Calculated volume per atom and density of crystals of space group Pmma

I've put the volume per atom and density of 15 crystals of space group Pmma into the table below. The figures come from PET-OMat-S calculations run in UPET 0.3.1. The mean atomic mass isn't a calculated result, of course: it follows directly from the formula.

\begin{tabular}{lrrr}
\hline
crystal & volume per atom (Å³) & mean atomic mass (u) & density (g/cm³) \\
\hline
MgPb & 26.5 & 116 & 7.3 \\
In4Bi3Sb & 30.9 & 151 & 8.1 \\
HfIrSi2 & 16.0 & 107 & 11.1 \\
NaLiBi2Te4 & 32.0 & 120 & 6.2 \\
LaSc & 30.8 & 92 & 5.0 \\
CuAuSn2 & 21.8 & 124 & 9.5 \\
InAg & 21.2 & 111 & 8.7 \\
MnFe3 & 11.2 & 56 & 8.2 \\
InPd2Sb & 19.5 & 112 & 9.6 \\
Cu3AuSn4 & 20.7 & 108 & 8.7 \\
SiC & 10.8 & 20 & 3.1 \\
Pd2SiGe & 15.3 & 78 & 8.5 \\
TiTaSi4 & 14.7 & 57 & 6.4 \\
ZrHfN2 & 11.9 & 74 & 10.4 \\
WSiO5 & 11.9 & 42 & 5.8 \\
\hline
\end{tabular}

Of all the crystals here, NaLiBi2Te4 has the largest volume per atom (32.0 Å³) and SiC the smallest (10.8 Å³). There is a general tendency for the volume per atom to be larger where the mean atomic mass is higher. InPd2Sb has a higher mean atomic mass than LaSc (112 u against 92 u), but its volume per atom, 19.5 Å³, is smaller than that of LaSc, 30.8 Å³. Split the table into the 5 crystals that contain silicon and the rest, and the mean volume per atom is 13.7 Å³ in the first group and 22.6 Å³ in the second.